**Calculated elastic constant C11 and density of crystals of space group P4/mmm**

The table below lists the elastic constant C11 and density of 7 crystals of space group P4/mmm, all calculated with PBE in SIESTA.

```
crystal    C11 (GPa)  density (g/cm³)
K5ICl4          23.6              2.2
K2AlF5          57.0              2.5
LaH2F           73.7              2.7
Mg4GeSn         85.7              3.3
NaCdO2         142.2              5.4
Cd2Hg2SO3      152.5              9.3
CdCuO2         282.9              7.2
```

On the whole, a higher elastic constant C11 goes with a higher density in this table. An exception to the tendency is found in CdCuO2 and Cd2Hg2SO3, where the elastic constant C11 is higher for CdCuO2 (282.9 GPa versus 152.5 GPa) while the density of CdCuO2 is lower (7.2 g/cm³ versus 9.3 g/cm³).

Taken on their own, the 3 crystals that contain cadmium give a mean elastic constant C11 of 192.5 GPa, against 60.0 GPa for the rest. CdCuO2 has the highest elastic constant C11 in the table, 282.9 GPa, and K5ICl4 the lowest elastic constant C11, 23.6 GPa. PBE usually gives volumes slightly larger than measured, and so densities slightly too low.